**Calculated Poisson's ratio and volume per atom of crystals of three elements**

Below we give the Poisson's ratio and volume per atom for 10 crystals of three elements, as calculated with PET-MAD-S 1.6 in UPET.

| crystal | Poisson's ratio | volume per atom (Å³) |
|---|---|---|
| Si4GeSn (Imm2) | 0.2486 | 22.80 |
| HgCdTe2 (P-4m2) | 0.3894 | 35.35 |
| Ga4SbP3 (P-43m) | 0.2393 | 22.23 |
| BeAuSb (P6_3mc) | 0.3990 | 20.45 |
| CaSnTe2 (P4/mmm) | 0.2524 | 32.36 |
| HfWO4 (P2_1) | 0.3100 | 10.86 |
| Ti3Al2W (P4/mmm) | 0.2987 | 16.08 |
| Mg5SeS4 (R3m) | 0.3409 | 23.40 |
| Ga3SbAs2 (P3m1) | 0.2404 | 24.82 |
| GaH2F (P4/mmm) | 0.2292 | 11.29 |

In this set, the Poisson's ratio does not follow the volume per atom in any evident way. The volume per atom ranges from 10.86 Å³ for HfWO4 to 35.35 Å³ for HgCdTe2.